Crystals of space group Cm, with calculated effective hole mass and minimum direct gap

GPAW was used to calculate the effective hole mass and minimum direct gap of 14 crystals of space group Cm with PBEsol, and the results were entered in the table.

| crystal | hole mass (mₑ) | minimum direct gap (eV) |
|---|---|---|
| CsNa3Se6 | 1.36 | 0.802 |
| In6AsP5 | 0.09 | 0.421 |
| Zn6Te5Se | 0.19 | 1.103 |
| MgZn5O6 | 0.58 | 1.048 |
| Zn5HgTe5S | 0.18 | 0.471 |
| NaLiY2S4 | 0.49 | 1.718 |
| Ba3Al2SnO8 | 1.89 | 2.111 |
| AlGa4As5 | 0.10 | 0.669 |
| Al3GaSb3As | 0.13 | 0.408 |
| ScAl3O6 | 3.92 | 4.391 |
| TaNb2VO10 | 2.88 | 1.065 |
| Al3In3As5P | 0.13 | 0.720 |
| Al4InSb5 | 0.15 | 1.072 |
| Ba3ZrAl2O8 | 1.68 | 2.948 |

The minimum direct gap ranged from 0.408 eV for Al3GaSb3As to 4.391 eV for ScAl3O6. A larger minimum direct gap mostly went together with a larger effective hole mass. Compared with CsNa3Se6, Zn6Te5Se had a larger minimum direct gap, 1.103 eV against 0.802 eV, but a smaller effective hole mass, 0.19 mₑ against 1.36 mₑ, contrary to the tendency. A mean minimum direct gap of 2.313 eV was found for the 5 crystals that contain oxygen, compared with 0.820 eV for the remainder.